The table lists the lattice parameter b and Fermi velocity of 9 crystals of space group Pmm2, which I calculated with LAK in VASP.

```
crystal	b (Å)	mean Fermi velocity (×10⁵ m/s)
PtRu3	4.37	3.81
NiRu3	4.24	3.46
BSi2N	3.53	9.02
CoNiSiGe	3.43	3.09
NbWC2	3.00	3.58
TaWC2	3.00	3.56
TiWC2	2.97	2.85
VWC2	2.89	2.84
TiVN2	2.84	2.10
```

Most crystals with a larger lattice parameter b also have a higher Fermi velocity. Compared with NbWC2, NiRu3 has a larger lattice parameter b (4.24 Å against 3.00 Å) and still a Fermi velocity that is lower (3.46 ×10⁵ m/s against 3.58 ×10⁵ m/s). The series VWC2 2.84 ×10⁵ m/s, NbWC2 3.58 ×10⁵ m/s, TaWC2 3.56 ×10⁵ m/s changes a single element down its group, but the Fermi velocity shows no steady trend.